# Densities of states near the Fermi level in a set of crystals that contain gold

We calculated the densities of states near the Fermi level of 12 crystals that contain gold with r2SCAN, using VASP 6.6.1. The results are summarized in the table. The crystal structures had been relaxed with PBEsol before these calculations. Unlike the other columns, the mean atomic mass is taken from the formula, not calculated.

```
crystal            mean atomic mass (u)  DOS within 0.2 eV of the Fermi level (states/eV per atom)
NaAuCl2 (Amm2)                    72.72                                                      0.056
MnAlAu2 (Heusler)                118.97                                                      0.347
Mg2Au3 (P-3m1)                   127.90                                                      0.322
Ag2AuSn (Pmm2)                   132.85                                                      0.241
Ag2AuSn (Pmmn)                   132.85                                                      0.281
Ag2AuSn (Heusler)                132.85                                                      0.260
AuPdSn2 (P-3m1)                  135.20                                                      0.322
AuPd2 (Cmcm)                     136.60                                                      1.130
AgAu2Sn (P-6m2)                  155.13                                                      0.489
InAu2Sn (Pmn2_1)                 156.87                                                      0.359
LuYAu2Bi4 (P4mm)                 186.72                                                      0.370
AuPdBi8 (C222)                   197.52                                                      0.556
```

The density of states near the Fermi level ranges from 0.056 states/eV per atom for NaAuCl2 to 1.130 states/eV per atom for AuPd2. Crystals with a higher mean atomic mass tend to have a higher density of states near the Fermi level as well. The trend does not hold for Ag2AuSn (Pmm2) and MnAlAu2. Although Ag2AuSn (Pmm2) has a higher mean atomic mass (132.85 u versus 118.97 u), its density of states near the Fermi level is lower, at 0.241 states/eV per atom compared with 0.347 states/eV per atom. The same kind of exception appears for LuYAu2Bi4 and AuPd2. Of the two, LuYAu2Bi4 has the higher mean atomic mass, 186.72 u against 136.60 u, but its density of states near the Fermi level is lower: 0.370 states/eV per atom against 1.130 states/eV per atom for AuPd2. A similar mean atomic mass does not mean a similar density of states near the Fermi level. For AuPdSn2 and AuPd2, the mean atomic mass is 135.20 u and 136.60 u, while the density of states near the Fermi level is 0.322 states/eV per atom and 1.130 states/eV per atom. Of the crystals listed, 3 contain palladium. Their mean density of states near the Fermi level is 0.669 states/eV per atom, compared with 0.303 states/eV per atom for the others.